The table below collects the calculated formation energies of 10 crystals of space group Cm, obtained with PBE in GPAW 26.7.0. Mean atomic masses are taken from the formula rather than from the calculations.

```
crystal         formation energy (eV/atom)  mean atomic mass (u)
Si3C2                               0.4402                  21.7
Si8SnC3                             0.2191                  31.6
HfTaSi8C10                         −0.0753                  35.2
AlIn3P2N2                          −0.1428                  57.7
Ru2MoSi4Ge2                        −0.2759                  61.7
Si8GeSn6C                           0.3038                  63.8
Ge9Pb                               0.0698                  86.1
GaIn5As6                           −0.2612                  91.1
Ge2SnTe2S                          −0.1883                  91.9
Sr2Pb2BiAs2Cl3                     −1.0828                 105.5
```

Between Sr2Pb2BiAs2Cl3 and Si3C2 lies the full spread in formation energy, from −1.0828 eV/atom to 0.4402 eV/atom. Where the mean atomic mass is higher, the formation energy is usually lower. An exception appears with Si8GeSn6C and HfTaSi8C10. Although Si8GeSn6C has the higher mean atomic mass (63.8 u against 35.2 u), its formation energy of 0.3038 eV/atom is higher than the −0.0753 eV/atom of HfTaSi8C10. Among the 4 crystals that contain carbon, the mean formation energy is 0.2219 eV/atom, compared with −0.3135 eV/atom for the remaining ones.